We calculated the maximum atomic spin moment, degree of spin polarisation near the Fermi level and Fermi velocity of 8 crystals that contain copper with LDA in CP2K, and the table collects the results. Before these calculations, the crystal structures had been relaxed with PBEsol.

| crystal | max. spin moment of an atom (μB) | degree of spin polarisation (%) | mean Fermi velocity (×10⁵ m/s) |
|---|---|---|---|
| MnAl2Cu (P4/mmm) | 2.347 | 6 | 4.579 |
| CoCu (C2/m) | 1.590 | 62 | 3.113 |
| FeCuSe2 (R-3m) | 2.824 | 23 | 3.878 |
| ScTiCu2 (P4/mmm) | 0.364 | 16 | 2.257 |
| CoCu (Cmmm) | 1.630 | 68 | 3.334 |
| ScVCu2 (P4/mmm) | 1.447 | 14 | 2.428 |
| MnAlCdCu (P4mm) | 2.995 | 8 | 4.980 |
| CoNi2Cu (P2/m) | 1.702 | 73 | 2.441 |

The largest maximum atomic spin moment belongs to MnAlCdCu, at 2.995 μB. The smallest belongs to ScTiCu2, at 0.364 μB. Comparing any two crystals, the one with the higher Fermi velocity usually has the larger maximum atomic spin moment too. The tendency does not hold for MnAl2Cu and FeCuSe2. Although MnAl2Cu has the higher Fermi velocity, 4.579 ×10⁵ m/s compared with 3.878 ×10⁵ m/s, its maximum atomic spin moment of 2.347 μB is smaller than the 2.824 μB of FeCuSe2.